The table lists the volume per atom and density of 10 crystals of three elements, calculated with LDA in VASP. The mean atomic mass in the table follows from the formula rather than from the calculations.

| crystal | volume per atom (Å³) | mean atomic mass (u) | density (g/cm³) |
|---|---|---|---|
| Cr2MoO9 (P4/mmm) | 12.01 | 29 | 3.96 |
| Mg3TeC (Pm-3m) | 17.25 | 43 | 4.09 |
| Al2GaN3 (P6_3mc) | 10.55 | 28 | 4.35 |
| NbMo2Si6 (C222) | 13.45 | 50 | 6.22 |
| ZrTiN2 (P3m1) | 10.37 | 42 | 6.69 |
| ZrTiGe2 (Amm2) | 16.83 | 71 | 7.01 |
| Mn3ZnN (Pm-3m) | 10.07 | 49 | 8.05 |
| InAuSe2 (I4/mcm) | 21.21 | 117 | 9.20 |
| Mn3CoNi8 (P4/mmm) | 10.26 | 58 | 9.35 |
| HfTiN2 (P4/mmm) | 10.24 | 64 | 10.31 |

The lowest density belongs to Cr2MoO9 (3.96 g/cm³), the highest density to HfTiN2 (10.31 g/cm³). The density and the mean atomic mass tend to rise together: a higher density usually comes with a higher mean atomic mass. Compare Mn3CoNi8 with ZrTiGe2: the density is 9.35 g/cm³ for Mn3CoNi8 and 7.01 g/cm³ for ZrTiGe2, while the mean atomic mass is 58 u and 71 u. So the crystal with the higher density here has the lower mean atomic mass. Each atom in ZrTiGe2 occupies 16.83 Å³, compared with 10.26 Å³ in Mn3CoNi8. This larger volume per atom outweighs the heavier atoms of ZrTiGe2 and makes it the less dense crystal. The comparison of HfTiN2 with InAuSe2 shows the same kind of departure. With 10.31 g/cm³ against 9.20 g/cm³, HfTiN2 has the higher density, but its mean atomic mass of 64 u is lower than that of InAuSe2, which is 117 u. Density divides the mean atomic mass by the volume per atom. The heavier atoms of InAuSe2 raise the numerator, but its volume per atom of 21.21 Å³, against 10.24 Å³ for HfTiN2, raises the denominator even more, so InAuSe2 is less dense. InAuSe2 and Mn3CoNi8 have nearly the same density (9.20 g/cm³ and 9.35 g/cm³) but clearly different mean atomic masses (117 u and 58 u).